### Calculated minimum direct gaps of crystals of space group R3m

Listed here are 10 crystals of space group R3m with their minimum direct gaps. The values were calculated with r2SCAN, using the unnamed code. Mean atomic masses are derived from the formulae, not from the calculations.

| crystal | minimum direct gap (eV) | mean atomic mass (u) |
|---|---|---|
| Cd3Hg2Se2S3 | 0.198 | 99.3 |
| ZnSnSbAs | 0.298 | 95.2 |
| ZnHgSeS | 0.613 | 94.3 |
| Cd5Te4Se | 0.834 | 115.1 |
| AgAsSeS | 1.112 | 73.5 |
| Al4HgAs4Se | 1.516 | 68.7 |
| Zn4CdSe2S3 | 1.838 | 62.8 |
| Y2ScInN4 | 1.876 | 49.2 |
| CaZnO2 | 2.081 | 34.4 |
| CaTiO3 | 3.424 | 27.2 |

The minimum direct gap ranges from 0.198 eV for Cd3Hg2Se2S3 to 3.424 eV for CaTiO3. The minimum direct gap and the mean atomic mass broadly move in opposite directions: where the former is larger, the latter is usually lower.

The tendency does not hold for Cd5Te4Se and ZnSnSbAs. With a minimum direct gap of 0.834 eV, Cd5Te4Se exceeds ZnSnSbAs (0.298 eV), while its mean atomic mass of 115.1 u is higher than the 95.2 u of ZnSnSbAs. Among the entries, 6 crystals contain selenium. Their mean minimum direct gap is 1.018 eV, while that of the others is 1.920 eV.